Band gaps of crystals that contain gallium

This entry covers 14 crystals that contain gallium. Their band gaps come from LAK calculations run in VASP 6.6.1. The crystal structures were relaxed with PBEsol before these calculations. The column for the mean atomic mass is taken from the formula rather than from the calculations.

\begin{tabular}{lrr}
\hline
crystal & band gap (eV) & mean atomic mass (u) \\
\hline
GaAlP2 (P3m1) & 2.24 & 40 \\
AlGa2As3 (P3m1) & 1.63 & 65 \\
GaInTe2 (I4/mcm) & 0.00 & 110 \\
Ga4SbAs2P (Amm2) & 0.48 & 73 \\
Ga2AsCl (Pmn2\_1) & 0.19 & 62 \\
AlGa3AsP3 (R3m) & 1.93 & 50 \\
Nb6AlGa (Pm-3) & 0.00 & 82 \\
ScAlGa2N4 (P-42m) & 3.40 & 33 \\
GaIn2Sb3 (Cm) & 0.29 & 111 \\
GaAlSb2 (R-3m) & 0.00 & 85 \\
GaAlAs2 (Cm) & 1.86 & 62 \\
Sc2GaN3 (Immm) & 1.53 & 34 \\
GaInN2 (P3m1) & 1.02 & 53 \\
Y2AlGa2N5 (Cm) & 2.55 & 41 \\
\hline
\end{tabular}

Averaged over the 4 crystals that contain nitrogen, the band gap is 2.12 eV. For the rest it is 0.86 eV. A higher mean atomic mass tends to come with a smaller band gap in this table. AlGa3AsP3 does not fit this tendency. Its mean atomic mass is higher than that of Sc2GaN3 (50 u against 34 u), yet its band gap is larger (1.93 eV against 1.53 eV). GaIn2Sb3 and Nb6AlGa are a further exception. GaIn2Sb3 has the higher mean atomic mass (111 u against 82 u), yet its band gap is larger (0.29 eV against 0.00 eV).